# Calculated band gap and lattice parameter a for crystals of space group F-43m that contain fluorine

The table lists the band gap and lattice parameter a of 9 crystals of space group F-43m that contain fluorine, calculated with PBE in GPAW. The mean atomic mass follows from the formula of each crystal and therefore does not depend on the calculations.

\begin{tabular}{lrrr}
\hline
crystal & band gap (eV) & mean atomic mass (u) & a (Å) \\
\hline
CsRbSiF6 & 6.86 & 40 & 8.88 \\
CsRbGeF6 & 5.95 & 45 & 9.00 \\
NaTlGeF6 & 5.00 & 46 & 8.43 \\
BaBIF4 & 4.90 & 50 & 8.22 \\
NaInGeF6 & 4.00 & 36 & 8.41 \\
PbBIF4 & 2.52 & 60 & 7.94 \\
InBTeF4 & 0.00 & 47 & 7.69 \\
InBSF4 & 0.00 & 33 & 7.22 \\
InBSeF4 & 0.00 & 40 & 7.40 \\
\hline
\end{tabular}

The lattice parameter a ranges from 7.22 Å for InBSF4 to 9.00 Å for CsRbGeF6. As a rule, a larger band gap goes with a larger lattice parameter a, though not in every case. Compare CsRbSiF6 (band gap 6.86 eV, lattice parameter an 8.88 Å) with CsRbGeF6 (band gap 5.95 eV, lattice parameter a 9.00 Å). The band gap is larger for CsRbSiF6, but the lattice parameter a is smaller, contrary to the tendency.